Results for films with (10-10) faces: work function and density of states near the Fermi level

This table holds work function and density of states near the Fermi level of 7 films with (10-10) faces, each computed with WC using GPAW 26.7.0. Structures were relaxed beforehand with PBEsol.

```
crystal,crystal structure,film,work function (eV),DOS within 0.2 eV of the Fermi level (states/eV per atom)
LiC6(10-10),P6/mmm,11.2 Å,5.5,0.28
ZrN(10-10),NiAs type,11.0 Å,3.4,0.39
VP(10-10),NiAs type,5.3 Å,4.9,0.96
CoNi(10-10),R-3m,5.6 Å,4.8,1.38
SrMg2(10-10),P6_3/mmc,5.6 Å,2.7,0.82
ZnGaAu(10-10),–,"12 Å, Au at the surface",4.7,0.37
Zn3Ga3Au2Hg(10-10),–,"12 Å, Hg at the surface",4.5,0.35
```

Of all entries, CoNi(10-10) has the highest density of states near the Fermi level at 1.38 states/eV per atom, while LiC6(10-10) has the lowest at 0.28 states/eV per atom. Knowing the density of states near the Fermi level of a crystal here says little about its work function.